Formation energy and density of states near the Fermi level across crystals of space group R-3m

PBEsol calculations in Quantum ESPRESSO gave the formation energy and density of states near the Fermi level listed here for 12 crystals of space group R-3m.

| crystal | formation energy (eV/atom) | DOS within 0.2 eV of the Fermi level (states/eV per atom) |
|---|---|---|
| ZrCdH6 | -0.010 | 0.190 |
| Mg4AlSb | -0.098 | 0.236 |
| Zr2CN | -1.496 | 0.251 |
| In2PN | 0.209 | 0.289 |
| Cd2TeSe | -0.342 | 0.325 |
| HfTi2Nb2N5 | -1.651 | 0.351 |
| HfTa2Nb2N5 | -1.312 | 0.405 |
| W2Mo5 | -0.007 | 0.556 |
| Ti2HC | -0.796 | 0.557 |
| Al3Co2 | -0.201 | 0.678 |
| Fe2NiCu | 0.077 | 0.793 |
| Ti4FeNiIr2 | -0.646 | 0.822 |

The formation energy says little about the density of states near the Fermi level in this set of crystals. The 4 crystals that contain nitrogen have a mean formation energy of -1.062 eV/atom, the others one of -0.253 eV/atom. In2PN has the highest formation energy in the table, 0.209 eV/atom, and HfTi2Nb2N5 the lowest formation energy, -1.651 eV/atom.